Calculated mean nearest-neighbour distance, formation energy and maximum zone-centre phonon frequency without LO shift of crystals of space group C2/m

Collected here are the mean nearest-neighbour distance, formation energy and maximum zone-centre phonon frequency without LO shift of 10 crystals of space group C2/m, as obtained from PET-MAD-S 1.6 calculations in UPET 0.3.1.

| crystal | mean nearest-neighbour distance (Å) | formation energy (eV/atom) | max. phonon at Γ, no LO shift (cm⁻¹) |
|---|---|---|---|
| Zr5SiN6 | 2.137 | -1.57 | 595.3 |
| TiNbCN | 2.164 | -1.27 | 660.4 |
| Nb3CN2 | 2.190 | -1.03 | 614.9 |
| YSc2N3 | 2.258 | -2.09 | 653.9 |
| Hf5NbC6 | 2.287 | -1.07 | 674.3 |
| Y6ScInN8 | 2.388 | -1.76 | 579.5 |
| NaZnGa8 | 2.592 | -0.02 | 245.9 |
| Ru3Mo5 | 2.597 | 0.12 | 246.0 |
| La5PN4 | 2.600 | -1.60 | 397.7 |
| TiGa6W | 2.637 | -0.17 | 267.6 |

- TiGa6W has the largest mean nearest-neighbour distance in the table, 2.637 Å, and Zr5SiN6 the smallest mean nearest-neighbour distance, 2.137 Å.
- In most cases, a crystal with a higher maximum zone-centre phonon frequency without LO shift has a smaller mean nearest-neighbour distance.
- Against this trend, Hf5NbC6 has a higher maximum zone-centre phonon frequency without LO shift than Zr5SiN6 (674.3 cm⁻¹ and 595.3 cm⁻¹), but a mean nearest-neighbour distance that is larger, 2.287 Å as opposed to 2.137 Å.